# The maximum atomic spin moment and maximum gap near the Fermi level of point defects in crystals that contain potassium

This table covers 7 point defects in crystals that contain potassium. The maximum atomic spin moment and maximum gap near the Fermi level shown for each were computed with LAK, and the runs were done in VASP. Before these calculations, all structures had been relaxed with PBE.

| crystal | crystal structure | defect | max. spin moment of an atom (μB) | max. gap near the Fermi level (eV) |
|---|---|---|---|---|
| K2HCl | R-3m | H vacancy, cell of 27 atoms | 0.014 | 2.546 |
| KNaSb2O6 | R3 | Na vacancy, cell of 39 atoms | 0.067 | 3.233 |
| KBiS2 | R-3m | Bi vacancy, cell of 27 atoms | 0.147 | 2.210 |
| KNaTiF6 | F-43m | Ba-doped, cell of 36 atoms | 0.241 | 5.375 |
| KLiTa2O6 | Pmm2 | Ta vacancy, cell of 29 atoms | 0.450 | 2.104 |
| K2Te | Immm | Bi-doped, +1% biaxial strain in the (110) plane, cell of 24 atoms | 0.494 | 0.681 |
| KAuCl4 | P2_1/c | Pt-doped, cell of 24 atoms | 0.633 | 0.991 |

As a rule, the maximum gap near the Fermi level is smaller where the maximum atomic spin moment is larger, with some exceptions. Compare Ba-doped KNaTiF6 and the H vacancy in K2HCl. The maximum atomic spin moment is larger for Ba-doped KNaTiF6 (0.241 μB against 0.014 μB), but the maximum gap near the Fermi level of Ba-doped KNaTiF6 is larger (5.375 eV against 2.546 eV), contrary to the trend. The maximum gap near the Fermi level spans from 0.681 eV for Bi-doped K2Te to 5.375 eV for Ba-doped KNaTiF6.